## Calculated density and density of states near the Fermi level of crystals of space group I4/mmm that contain copper

In the table, calculated values of the density and density of states near the Fermi level are given for 9 crystals of space group I4/mmm that contain copper. The calculations were performed with VASP 6.6.1 at the PBE level. The column for the mean atomic mass is given by the formula and does not depend on the calculations.

| crystal | density (g/cm³) | DOS within 0.2 eV of the Fermi level (states/eV per atom) | mean atomic mass (u) |
|---|---|---|---|
| CuSn4 | 7.295 | 0.46 | 107.7 |
| Cu2Ir | 13.606 | 0.90 | 106.4 |
| Cu3Pd5 | 10.578 | 0.82 | 90.3 |
| Cu | 8.755 | 0.32 | 63.5 |
| CaCu2 | 4.979 | 0.42 | 55.7 |
| MgCu2 | 5.828 | 0.32 | 50.5 |
| LiCu3 | 6.771 | 0.31 | 49.4 |
| LiCu2 | 5.945 | 0.31 | 44.7 |
| Al4Cu | 3.716 | 0.34 | 34.3 |

A pair with closely matching mean atomic masses is formed by CuSn4 (107.7 u) and Cu2Ir (106.4 u). Their densities of states near the Fermi level are nevertheless clearly apart, at 0.46 states/eV per atom and 0.90 states/eV per atom. A tendency is observed for the density of states near the Fermi level to be higher where the mean atomic mass is higher. A departure from this tendency is seen for LiCu3 and Al4Cu. Although the mean atomic mass of LiCu3 (49.4 u) is higher than that of Al4Cu (34.3 u), its density of states near the Fermi level is lower, at 0.31 states/eV per atom against 0.34 states/eV per atom.